Crystals of space group P-43m: band gap and lattice parameter a

Each row of the table is one of 7 crystals of space group P-43m. The columns give the band gap and lattice parameter a. All entries were obtained with RPBE in SIESTA 5.4.2.

| crystal | band gap (eV) | a (Å) |
|---|---|---|
| Zr4Co4Sb3As | 1.1 | 6.092 |
| In4AsP3 | 0.2 | 6.092 |
| SiSn3C4 | 1.7 | 4.952 |
| Hg4TeSe3 | 0.0 | 6.372 |
| Ga3InSb4 | 0.0 | 6.431 |
| Zr4Co4BiSb3 | 1.0 | 6.182 |
| Hg4Te3Se | 0.0 | 6.561 |

- The band gap and the lattice parameter a tend to move in opposite directions. This holds for most entries.
- Zr4Co4BiSb3 and In4AsP3 go against this tendency. Zr4Co4BiSb3 has the larger band gap, 1.0 eV against 0.2 eV. Yet its lattice parameter a is larger, 6.182 Å against 6.092 Å.
- The largest lattice parameter a in the table belongs to Hg4Te3Se, with 6.561 Å. The smallest belongs to SiSn3C4, with 4.952 Å.